# Calculated maximum atomic spin moment, gap between filled and empty levels, maximum shift of a host atom and defect formation energy of point defects in crystals that contain niobium

A table of 7 point defects in crystals that contain niobium is given below, with the maximum atomic spin moment, gap between filled and empty levels, maximum shift of a host atom and defect formation energy of each. These quantities were computed with r2SCAN, and the unnamed code was used for the calculations.

```
crystal     crystal structure                                             defect  max. spin moment of an atom (μB)  gap between filled and empty levels (eV)  max. shift of a host atom (Å)  defect formation energy (eV)
Na2TaNbO6                  R3                  Ta interstitial, cell of 41 atoms                              0.49                                      0.99                            3.2                         3.124
NbVO5                      Cc                  Cu interstitial, cell of 29 atoms                              0.61                                      0.47                            0.2                         0.471
Ta3NbN4O4                  Cm                  Ta interstitial, cell of 37 atoms                              0.20                                      0.26                            0.4                         1.670
NbIr2BiS8                   –  Ir vacancy (site 2 of 2), sheet, cell of 35 atoms                              0.26                                      0.17                            0.6                         4.136
Cs3NbO8                 I-42m         Cs vacancy (8-fold site), cell of 47 atoms                              0.07                                      0.00                            0.2                         4.224
TaNbP2O10                P4mm          O vacancy (site 3 of 4), cell of 27 atoms                              0.36                                      0.00                            0.1                         7.180
Nb2FePtSn2              I-42d                Nb-on-Fe antisite, cell of 24 atoms                              1.30                                      0.00                            0.1                         3.222
```

- In general, the gap between filled and empty levels tends to be larger where the maximum shift of a host atom is larger. This is a tendency, not a strict rule.
- Not all crystals follow the trend, as the Ir vacancy in NbIr2BiS8 and the Cu interstitial in NbVO5 show. The maximum shift of a host atom is larger for the Ir vacancy in NbIr2BiS8 (0.6 Å versus 0.2 Å), but the gap between filled and empty levels of the Ir vacancy in NbIr2BiS8, 0.17 eV, is smaller than that of the Cu interstitial in NbVO5, 0.47 eV.
- If only the 3 crystals that contain tantalum are considered, a mean maximum shift of a host atom of 1.2 Å is obtained, compared with 0.3 Å for the remaining crystals.

The defects are neutral, and their energies are given for atoms exchanged with the pure elements.